## The band gap, ionisation energy, electron affinity and mean nearest-neighbour distance of films with (001) faces

For 8 films with (001) faces, the band gap, ionisation energy, electron affinity and mean nearest-neighbour distance were calculated with optB88-vdW using CP2K 2026.2 and are given below.

| crystal | crystal structure | film | band gap (eV) | ionisation energy (eV) | electron affinity (eV) | mean nearest-neighbour distance (Å) |
|---|---|---|---|---|---|---|
| GeO2(001) | – | 9 Å, O at the surface | 2.008 | 8.2 | 6.171 | 1.7383 |
| ZnWO4(001) | P2/c | 9.9 Å | 3.230 | 8.1 | 4.846 | 1.8382 |
| HfO2(001) | P2_1/c | 7.8 Å | 4.073 | 7.5 | 3.382 | 1.9836 |
| Ge5S2O8(001) | – | 9 Å, S at the surface | 1.454 | 7.0 | 5.595 | 1.8093 |
| Ge5Se2O8(001) | – | 9 Å, Se at the surface | 1.117 | 6.5 | 5.333 | 1.8294 |
| TlBr(001) | rock salt | 6.8 Å | 3.080 | 5.6 | 2.539 | 3.1482 |
| PbSe(001) | rock salt | 15.5 Å | 0.804 | 4.7 | 3.906 | 3.0112 |
| KVSe2(001) | C2/c | 5.2 Å | 0.431 | 4.2 | 3.819 | 2.5620 |

HfO2(001) has the largest band gap in the table at 4.073 eV, while KVSe2(001) has the smallest at 0.431 eV. A higher ionisation energy mostly goes with a larger band gap. Compared with HfO2(001), GeO2(001) has a higher ionisation energy, 8.2 eV against 7.5 eV, and nevertheless a smaller band gap, 2.008 eV against 4.073 eV. Another counterexample involves Ge5S2O8(001) and TlBr(001). Although Ge5S2O8(001) has the higher ionisation energy of the two (7.0 eV against 5.6 eV), its band gap of 1.454 eV is smaller than the value of 3.080 eV for TlBr(001). The 3 crystals that contain selenium have a mean band gap of 0.784 eV, the others one of 2.769 eV.